Calculated band gaps of crystals of space group I4/mcm

For 19 crystals of space group I4/mcm we calculated the band gaps with HSE06@PBE in GPAW, and the results are in the table below. All geometries were relaxed with PBEsol beforehand. The mean atomic mass column is taken from the formula rather than from the calculations.

| crystal | band gap (eV) | mean atomic mass (u) |
|---|---|---|
| KHF2 | 9.4 | 19.5 |
| Cs3ZnCl5 | 5.9 | 71.3 |
| Rb3ZnCl5 | 5.7 | 55.4 |
| SrZrO3 | 5.6 | 45.4 |
| YAlO3 | 5.5 | 32.8 |
| YGaO3 | 5.5 | 41.3 |
| AlTlF4 | 5.3 | 51.2 |
| Cs3CdCl5 | 5.0 | 76.5 |
| K3CdH5 | 4.6 | 26.1 |
| LuYO3 | 4.6 | 62.4 |
| ZnTl3Cl5 | 4.0 | 95.1 |
| Ba3SnS5 | 2.7 | 76.8 |
| NaGaSe2 | 2.4 | 62.7 |
| CsPbBr3 | 2.3 | 116.0 |
| AlInO3 | 2.1 | 38.0 |
| NaAlTe2 | 1.9 | 76.3 |
| CsPbI3 | 1.8 | 144.2 |
| Ba4NaBi3O | 0.9 | 135.0 |
| SrTe2 | 0.7 | 114.3 |

The largest band gap in the table belongs to KHF2 (9.4 eV), the smallest band gap to SrTe2 (0.7 eV). There is a rough trend that the band gap is smaller where the mean atomic mass is higher.

Cs3ZnCl5 and K3CdH5 do not follow this. The mean atomic mass of Cs3ZnCl5 is higher (71.3 u versus 26.1 u), but its band gap of 5.9 eV is larger than the 4.6 eV of K3CdH5. Looking at the 3 crystals that contain sodium, their band gap averages 1.7 eV. The other crystals average 4.4 eV.